**Calculated band gaps of crystals that contain strontium**

The table below lists the band gaps of 7 crystals that contain strontium, as calculated with PBE in CP2K 2026.2. A prior relaxation with PBEsol provided the crystal structures on which these calculations are based. While the other values are calculated, the mean atomic mass is simply obtained from the chemical formula. Band gaps calculated with PBE are usually smaller than measured ones.

```
crystal     structure  band gap (eV)  mean atomic mass (u)
Ba2SrSc2S6       I4mm           1.10                  58.6
SrMn2PbO6       Fm-3m           0.00                  50.1
Sr2ZrTiSe6     P4/mmm           0.00                  78.8
SrHfO3           P4mm           3.86                  62.8
BaSr2Ti3O9      P-3m1           1.86                  40.0
BaSrZr2O6         R3m           3.29                  50.3
Sr2ZrPbO6       Fm-3m           2.74                  57.0
```

In this table, band gap and mean atomic mass show no clear relation to each other.